# Density and mean nearest-neighbour distance of crystals of space group Pmc2_1

For 12 crystals of space group Pmc2_1, we calculated the density and mean nearest-neighbour distance with PET-OMat-S+D3(BJ) in UPET, and the results are gathered in the table below. The mean atomic mass follows from the formula and does not depend on the calculations.

```
crystal   mean atomic mass (u)  density (g/cm³)  mean nearest-neighbour distance (Å)
ZnCdSe2                     84             5.46                                2.504
GaInP2                      62             4.50                                2.407
SeO2                        37             4.20                                1.710
TeO2                        53             5.78                                1.906
BiSbS2I2                   108             6.11                                2.769
GaInSb2                    107             5.58                                2.700
SrH4O3                      17             3.10                                1.195
W2Se3S                     106             9.08                                2.470
GaInN2                      53             6.54                                2.010
GaInAs2                     84             5.41                                2.508
SbAsS2I2                    86             5.13                                2.609
H4SeCN2                     15             2.22                                1.171
```

For the mean nearest-neighbour distance, the two extremes are BiSbS2I2, at 2.769 Å, and H4SeCN2, at 1.171 Å. There is a general tendency for the mean nearest-neighbour distance to be larger in crystals whose mean atomic mass is higher. Not every pair follows this. Although W2Se3S has a higher mean atomic mass than GaInAs2 (106 u against 84 u), its mean nearest-neighbour distance is smaller (2.470 Å against 2.508 Å).